### Computed lattice parameters a, crystals of space group P4/mmm that contain cobalt

Calculated values of lattice parameters a follow for 14 crystals of space group P4/mmm that contain cobalt. Method: LDA. Program: the unnamed code. The column of mean atomic mass needs no calculation, only the formula.

| crystal | a (Å) | mean atomic mass (u) |
|---|---|---|
| Mn4Co3Pt | 2.8186 | 74 |
| Sc2CoPb | 3.1024 | 89 |
| Sr3Fe2CoO6 | 3.7409 | 44 |
| Y2Ga8Co | 4.1239 | 72 |
| Sc2CoSn | 3.0705 | 67 |
| Mn4FeCo3 | 2.7641 | 57 |
| MnFe5Co4 | 2.7479 | 57 |
| In2CoCu | 3.0674 | 88 |
| CoCuAg2 | 2.6591 | 85 |
| CoIr3C | 3.9633 | 130 |
| Al8Co3Ni4Rh | 2.8310 | 46 |
| ZnFe2Co4Si | 3.8904 | 55 |
| FeCo2Ni | 3.4396 | 58 |
| Fe5Co4Ni | 2.7710 | 57 |

Of the crystals listed, Y2Ga8Co has the largest lattice parameter a (4.1239 Å). The smallest belongs to CoCuAg2 (2.6591 Å). The mean atomic mass and the lattice parameter a appear unrelated across this table. The 3 crystals that contain manganese have a mean lattice parameter a of 2.7769 Å. The others average 3.3327 Å.